# Volume per atom, formation energy and band gap of crystals of space group P-43m

Below are volume per atom, formation energy and band gap of 6 crystals of space group P-43m. The values come from PBE calculations run in VASP. With PBE, volumes usually come out slightly above measured values, and densities slightly below.

```
crystal,volume per atom (Å³),formation energy (eV/atom),band gap (eV)
Cd4Cu4AsP3,18.8,0.08,0.0
Si3Ge4Sn,23.7,0.07,0.2
NaLi4Ag3Se4,21.0,-0.78,0.7
MgCd3S4,25.3,-0.83,1.6
MgCd3Se4,29.0,-0.78,1.0
Ge3Sn4C,26.1,0.35,0.0
```

The table shows band gap falling as formation energy rises. Crystals with a higher formation energy mostly have a smaller band gap. Formation energy is highest for Ge3Sn4C, at 0.35 eV/atom, and lowest for MgCd3S4, at -0.83 eV/atom.